## Table of volume per atom and elastic constant C13 for crystals that contain nitrogen

Listed are 14 crystals that contain nitrogen. For each, volume per atom and elastic constant C13 were calculated with PBE, using the unnamed code.

```
crystal     structure  volume per atom (Å³)  C13 (GPa)
Mg6Zn2AlN      P4/mmm                 21.65         13
Hf3Sn3N8          P-6                 17.21         85
Y2CN             R-3m                 15.62         85
YInN2          P4/nmm                 13.96        110
ScAl2In3N6       P31m                 13.86         90
TaN          wurtzite                 13.13        204
Y2ScGaN4       I4/mmm                 13.08        102
Y2Sc3N5        I4/mmm                 12.90         90
ZrHfCN           P3m1                 12.43         91
Y2ScAlN4         R-3m                 12.35         85
Al2B2AsPN2       P3m1                 12.11         51
SiGe4SnN8         R3m                 10.50         80
VN            WC type                  8.60        125
AlBN2            P3m1                  8.32         92
```

No clear dependence of elastic constant C13 on volume per atom is apparent in these data. Crystals that contain aluminium (5 entries) have a mean elastic constant C13 of 66 GPa, the others one of 108 GPa.